The data set covers 7 point defects in crystals that contain arsenic. For each of them the table gives the outward shift of the neighbours and maximum shift of a host atom, calculated with GFN1-xTB in tblite.

```
crystal     crystal structure                                                                                       defect  mean outward shift of neighbours (Å)  max. shift of a host atom (Å)
Ga3As2P                  P3m1  P-on-As antisite (site 1 of 2), −0.75% biaxial strain in the (0001) plane, cell of 24 atoms                                   0.0                            0.0
GaInAsP                  C222                        In vacancy, −2.4% biaxial strain in the (110) plane, cell of 31 atoms                                  -0.5                            0.7
AlGa2As3                 P3m1                                                   Ga vacancy (site 1 of 2), cell of 23 atoms                                  -0.2                            0.2
Al3As2P                  Imm2                                                           As-on-P antisite, cell of 30 atoms                                   0.1                            0.1
Ga4As3P                 I-42m                                                   As vacancy (site 2 of 2), cell of 31 atoms                                  -0.2                            0.7
Ga6SbAs5                   Cm                                                   As vacancy (site 1 of 5), cell of 23 atoms                                  -0.3                            0.7
Ga2In2AsP3               Cmm2                                                          As-on-In antisite, cell of 32 atoms                                  -0.1                            0.4
```

Crystals with a larger outward shift of the neighbours mostly have a smaller maximum shift of a host atom. The As-on-P antisite in Al3As2P has a larger outward shift of the neighbours than the P-on-As antisite in Ga3As2P (0.1 Å against 0.0 Å), yet its maximum shift of a host atom is larger (0.1 Å against 0.0 Å). In this table the As-on-P antisite in Al3As2P reaches the largest outward shift of the neighbours, 0.1 Å, while the In vacancy in GaInAsP has the smallest outward shift of the neighbours, -0.5 Å.